Calculated formation energy and volume per atom of crystals of space group P3m1

The table below gives the formation energy and volume per atom of 11 crystals of space group P3m1, all calculated with PBEsol in the unnamed plane-wave code.

```
crystal        formation energy (eV/atom)  volume per atom (Å³)
Si3Sn4C9                            0.842                 12.45
CuAgIr                              0.187                 14.03
TaNb3Cr8                           -0.040                 13.52
AlGa2In3As3N3                      -0.064                 18.76
Hg3Te2Se                           -0.156                 32.57
Zr3TiRe8                           -0.304                 16.79
TiNbAl2Co8                         -0.316                 11.71
CuInS2                             -0.445                 20.77
Zn3CdS4                            -0.761                 20.49
MgCd3Se2S2                         -0.788                 25.83
Zr3WMo2N6                          -0.968                 10.88
```

No consistent connection between the formation energy and the volume per atom can be seen among these crystals. In this table the largest volume per atom belongs to Hg3Te2Se (32.57 Å³) and the smallest to Zr3WMo2N6 (10.88 Å³). The 3 crystals that contain sulfur have a mean volume per atom of 22.36 Å³, against 16.34 Å³ for the others. It should be borne in mind that calculations of this sort cannot establish whether all of these crystals can be made. Some exist only on paper.